## Data set: films that contain manganese and their density of states near the Fermi level and maximum atomic spin moment

The table lists 7 films that contain manganese together with their density of states near the Fermi level and maximum atomic spin moment. All values were calculated with r2SCAN+rVV10 in the unnamed code. All crystal structures had been optimized with PBEsol before the calculations.

\begin{tabular}{lrrrr}
\hline
crystal & crystal structure & film & DOS within 0.2 eV of the Fermi level (states/eV per atom) & max. spin moment of an atom (μB) \\
\hline
LaMnSi2(001) & Cmcm & 8.0 Å & 0.53 & 3.16 \\
Mn3Sn(0001) & P6\_3/mmc & 8.5 Å & 0.92 & 3.52 \\
MgMnGe(100) & P4/nmm & 5.7 Å & 0.55 & 3.33 \\
LaMnAs(100) & P4/nmm & 10.0 Å & 0.65 & 3.19 \\
ZrMn2(10-10) & P6\_3/mmc & 4.2 Å & 0.80 & 3.55 \\
MnCo2Si(110) & Heusler & 3.9 Å & 0.73 & 3.53 \\
MnPt3(111) & Cu3Au type & 6.7 Å & 0.81 & 4.24 \\
\hline
\end{tabular}

The maximum atomic spin moment and the density of states near the Fermi level go roughly hand in hand here. A larger maximum atomic spin moment generally comes with a higher density of states near the Fermi level. An exception to the trend: ZrMn2(10-10) has a larger maximum atomic spin moment than Mn3Sn(0001) (3.55 μB against 3.52 μB), but a lower density of states near the Fermi level (0.80 states/eV per atom against 0.92 states/eV per atom).